Table of gap between filled and empty levels, maximum shift of a host atom and defect formation energy for magnesium interstitials

For each of 7 magnesium interstitials, the table gives the gap between filled and empty levels, maximum shift of a host atom and defect formation energy as calculated with PBE in VASP 6.6.1.

```
crystal	crystal structure	defect	gap between filled and empty levels (eV)	max. shift of a host atom (Å)	defect formation energy (eV)
MgCl2	P4_2/mnm	Mg interstitial, −1% biaxial strain in the (001) plane, cell of 25 atoms	1.78	1.745	3.03
MgTe	wurtzite	Mg interstitial, cell of 37 atoms	0.09	0.077	3.78
MgZnO2	P3m1	Mg interstitial, cell of 33 atoms	0.67	1.743	1.76
MgZn2O3	P3m1	Mg interstitial, +0.75% biaxial strain in the (0001) plane, cell of 25 atoms	0.00	2.350	1.66
Mg2SeS	F-43m	Mg interstitial, cell of 33 atoms	0.00	0.200	3.36
Mg2TeS	P-4m2	Mg interstitial, cell of 33 atoms	0.36	0.860	1.95
Mg3MnTe4	P-4m2	Mg interstitial, cell of 33 atoms	0.13	3.391	0.69
```

The largest maximum shift of a host atom in the table belongs to the Mg interstitial in Mg3MnTe4 (3.391 Å), the smallest to the Mg interstitial in MgTe (0.077 Å). Where the maximum shift of a host atom is larger, the defect formation energy is mostly lower. An exception to this is the Mg interstitial in MgCl2. Its maximum shift of a host atom (1.745 Å) is larger than that of the Mg interstitial in MgZnO2 (1.743 Å), yet its defect formation energy (3.03 eV) is higher than the 1.76 eV of the Mg interstitial in MgZnO2. For the Mg interstitial in MgCl2 the defect formation energy is 3.03 eV and for the Mg interstitial in MgZnO2 it is 1.76 eV, a clear difference, even though their maximum shift of a host atom values, 1.745 Å and 1.743 Å, are nearly the same.